Below are 11 point defects in crystals that contain oxygen. For each one, VASP 6.6.1 calculations at the r2SCAN level give the distance to the site's neighbours, maximum atomic spin moment and maximum gap near the Fermi level shown.

```
crystal    crystal structure                                        defect  mean distance to neighbours (Å)  max. spin moment of an atom (μB)  max. gap near the Fermi level (eV)
YTaO4                   C2/c                    Ca-doped, cell of 24 atoms                             2.42                             0.121                                 4.5
WSnO5                     C2                    Bi-doped, cell of 28 atoms                             2.21                             0.225                                 0.8
Sc2AlGaO6                 R3                    Sn-doped, cell of 40 atoms                             2.19                             0.340                                 3.4
Li2O                    R-3m  25% N, +2% biaxial strain in the (111) plane                             2.04                             0.552                                 4.0
Hf2GeSnO6                  –             Nb-doped, sheet, cell of 30 atoms                             2.06                             0.654                                 2.3
NbAlO4                  C2/m                                        25% Sn                             2.05                             0.679                                 3.0
LiTaO3                   R3c                    Zn-doped, cell of 40 atoms                             2.06                             0.701                                 2.6
Zr3SiO8                 Cmmm                    Nb-doped, cell of 24 atoms                             2.08                             0.730                                 1.5
TiSiO4                 F-43m                     V-doped, cell of 24 atoms                             1.76                             0.828                                 3.0
CrClO                      –                                12.5% N, sheet                             1.97                             2.906                                 1.2
MgZn2O3                 Imm2                                        10% Mn                             2.04                             4.409                                 0.9
```

The distance to the site's neighbours ranges from 1.76 Å for V-doped TiSiO4 up to 2.42 Å for Ca-doped YTaO4. In general, a larger maximum atomic spin moment goes with a smaller distance to the site's neighbours in this table. Nb-doped Zr3SiO8 does not fit this tendency: its maximum atomic spin moment is larger than that of Li2O with 25% N (0.730 μB against 0.552 μB), yet its distance to the site's neighbours is larger, 2.08 Å against 2.04 Å. You find a further exception in MgZn2O3 with 10% Mn and V-doped TiSiO4. Although MgZn2O3 with 10% Mn has the larger maximum atomic spin moment, 4.409 μB compared with 0.828 μB for V-doped TiSiO4, its distance to the site's neighbours of 2.04 Å is larger than the 1.76 Å of V-doped TiSiO4.